## Survey of work function and density of states near the Fermi level across films that contain silicon

Calculations with optB88-vdW in VASP give the work function and density of states near the Fermi level of 6 films that contain silicon. The table collects the results. A prior relaxation with PBE provided the crystal structures.

```
crystal       crystal structure    film  work function (eV)  DOS within 0.2 eV of the Fermi level (states/eV per atom)
Pt2SiGe(100)             Pmn2_1   7.3 Å                 5.0                                                        0.4
WMoSi4(100)                Cmmm  11.4 Å                 4.5                                                        0.5
HfTiSi2(010)             Pmc2_1  10.3 Å                 4.2                                                        0.7
TiPdSi2(100)             Pmn2_1   3.9 Å                 4.7                                                        0.8
ZrTiSi2(100)             Pmn2_1   7.5 Å                 4.0                                                        0.6
Ti2ZnSi(110)               Pmmm   9.0 Å                 4.7                                                        1.1
```

Here the density of states near the Fermi level does not follow the work function in any clear way. At the top of the range lies Pt2SiGe(100), with a work function of 5.0 eV. At the bottom lies ZrTiSi2(100), with 4.0 eV.